## Calculated densities of states near the Fermi level for crystals of three elements

Calculations with PBEsol in SIESTA supplied the densities of states near the Fermi level shown for the 17 crystals of three elements in this table. All structures were first relaxed with r2SCAN, and the properties were then calculated on those geometries. The mean atomic mass needs no calculation of this kind, since it is fixed by the formula of each crystal.

```
crystal,DOS within 0.2 eV of the Fermi level (states/eV per atom),mean atomic mass (u)
V2GeC (P6_3/mmc),0.64,46.6
LaCoSi2 (Cmcm),0.63,63.5
Zr3MoSi2 (Fmm2),0.65,71.0
ZrHfN2 (P4/nmm),0.30,74.4
Nb2Co3Mo (R-3m),1.20,76.4
TiW3Si5 (Cm),0.22,82.2
LuGa5Co (P4/mmm),0.27,83.2
Ni4PtGe (P-6m2),1.42,83.7
Ta4NbC5 (R-3m),0.34,87.7
Ta4MoC5 (R-3m),0.37,88.0
MgInAg2 (Heusler),0.21,88.7
Cu2AgPt (I4/mmm),0.27,107.5
Cu2AgAu (I4/mmm),0.28,108.0
Ta4BC (I422),0.48,124.4
Ni2AuBi (F-43m),0.89,130.8
Hf3Mo3Sn2 (R32),1.01,132.6
Ta6InSn (Pm-3),1.38,164.9
```

Of the crystals in the table, Ni4PtGe has the highest density of states near the Fermi level, at 1.42 states/eV per atom, and MgInAg2 has the lowest, at 0.21 states/eV per atom. Whatever the density of states near the Fermi level, the mean atomic mass varies without any evident dependence on it in this set.